Silicon-doped crystals: calculated change in volume per atom and distance to the site's neighbours

This table gives the change in volume per atom and distance to the site's neighbours for 9 silicon-doped crystals. The values come from calculations with PBEsol, done in GPAW.

| crystal | crystal structure | defect | change in volume (%) | mean distance to neighbours (Å) |
|---|---|---|---|---|
| GeO2 | P4_2/mnm | Si-doped, cell of 24 atoms | -2.1 | 1.820 |
| ZnGeO3 | R-3 | Si-doped, cell of 40 atoms | -1.1 | 1.817 |
| BaGa2H2 | P-3m1 | Si-doped, cell of 30 atoms | -0.8 | 1.584 |
| Al2BAs3 | P3m1 | Si-doped, cell of 24 atoms | -0.6 | 1.996 |
| Ga2GeS | I-42d | Si-doped, cell of 32 atoms | -0.3 | 2.397 |
| AlGa4As5 | R3m | Si-doped, cell of 30 atoms | 0.1 | 2.401 |
| ZnGeP2 | P-4m2 | Si-doped, cell of 32 atoms | 0.4 | 2.365 |
| AlTlAsP | Pmm2 | Si-doped, cell of 32 atoms | 0.5 | 2.503 |
| K4HgAsP | R3m | Si-doped, cell of 28 atoms | 0.6 | 2.436 |

- Most crystals with a larger change in volume per atom also have a larger distance to the site's neighbours. The rule is not strict.
- Si-doped BaGa2H2 does not fit the pattern when set beside Si-doped GeO2. Its change in volume per atom is larger (-0.8 % against -2.1 %). Its distance to the site's neighbours is smaller (1.584 Å against 1.820 Å).
- The change in volume per atom of Si-doped K4HgAsP is 0.6 %, the largest in the table. The change in volume per atom of Si-doped GeO2 is -2.1 %, the smallest.
- Among the crystals, 3 contain phosphorus. Their mean change in volume per atom is 0.5 %, against -0.8 % for the rest.